Here we look at 13 crystals that contain lutetium. Their minimum direct gaps were calculated with LDA in GPAW and are given in the table. We took the crystal structures as relaxed beforehand with PBEsol. The mean atomic mass simply follows from each formula and does not come from the calculations.

```
crystal,structure,minimum direct gap (eV),mean atomic mass (u)
LuYSi2O7,C2,4.7,39
LaLuAl2O6,P-3m1,3.7,46
CsLuS2,P6_3/mmc,2.6,93
LuAl3O6,R3,5.1,35
RbLuS2,R-3m,2.8,81
LuBi2BrO4,P4/mmm,1.5,92
LuBi2ClO4,P4/mmm,1.4,87
LuYAl2O6,Fm-3m,2.9,41
LuScAl2O6,Imm2,3.7,37
LuScO3,P3m1,3.9,54
NaLuHf2O6,Pmm2,3.5,65
LaLuAl2O6,Imm2,4.3,46
LuNiP,half-Heusler,1.2,88
```

- Of the crystals in the table, LuAl3O6 has the largest minimum direct gap, at 5.1 eV, and LuNiP has the smallest minimum direct gap, at 1.2 eV.
- As a rule of thumb for this table, the mean atomic mass is lower in crystals whose minimum direct gap is larger.
- Not every pair fits. LuScO3 has a minimum direct gap of 3.9 eV and LuYAl2O6 one of 2.9 eV, so the minimum direct gap of LuScO3 is larger, but the mean atomic mass of LuScO3 is higher: 54 u, compared with 41 u for LuYAl2O6.
- We find a further case in LaLuAl2O6 (Imm2) and LuScAl2O6. With 4.3 eV, the minimum direct gap of LaLuAl2O6 (Imm2) is larger than the 3.7 eV of LuScAl2O6, yet the mean atomic mass of LaLuAl2O6 (Imm2), 46 u, is higher than that of LuScAl2O6, 37 u.
- The mean minimum direct gap is 3.5 eV for the 10 crystals that contain oxygen and 2.2 eV for those that do not.